Calculated volume per atom and density of states near the Fermi level of crystals of space group P-3m1

This section reports calculated volume per atom and density of states near the Fermi level for 14 crystals of space group P-3m1. All values were obtained with r2SCAN as implemented in VASP 6.6.1.

<table>
<tr><th>crystal</th><th>volume per atom (Å³)</th><th>DOS within 0.2 eV of the Fermi level (states/eV per atom)</th></tr>
<tr><td>HfWN2</td><td>10.9</td><td>0.198</td></tr>
<tr><td>Al2PbC2</td><td>14.3</td><td>0.213</td></tr>
<tr><td>Al3Ag2</td><td>17.6</td><td>0.260</td></tr>
<tr><td>Ta2NbC3</td><td>11.2</td><td>0.313</td></tr>
<tr><td>HfMo3N4</td><td>10.4</td><td>0.354</td></tr>
<tr><td>ZnNiSn2</td><td>19.0</td><td>0.376</td></tr>
<tr><td>TaMoN2</td><td>10.4</td><td>0.400</td></tr>
<tr><td>GaAuTe2</td><td>24.9</td><td>0.430</td></tr>
<tr><td>Ti3Nb3C4</td><td>12.8</td><td>0.433</td></tr>
<tr><td>Ir2RuSi6</td><td>15.2</td><td>0.443</td></tr>
<tr><td>NbMo2</td><td>16.3</td><td>0.510</td></tr>
<tr><td>Ta2NbGe3</td><td>17.9</td><td>0.610</td></tr>
<tr><td>SrCd2Si2</td><td>25.4</td><td>0.621</td></tr>
<tr><td>ZrV2N3</td><td>9.8</td><td>0.712</td></tr>
</table>

The density of states near the Fermi level and the volume per atom do not appear to be related in any systematic way here. Ta2NbGe3 and SrCd2Si2 have nearly the same density of states near the Fermi level (0.610 states/eV per atom and 0.621 states/eV per atom), yet their volumes per atom differ clearly, at 17.9 Å³ and 25.4 Å³.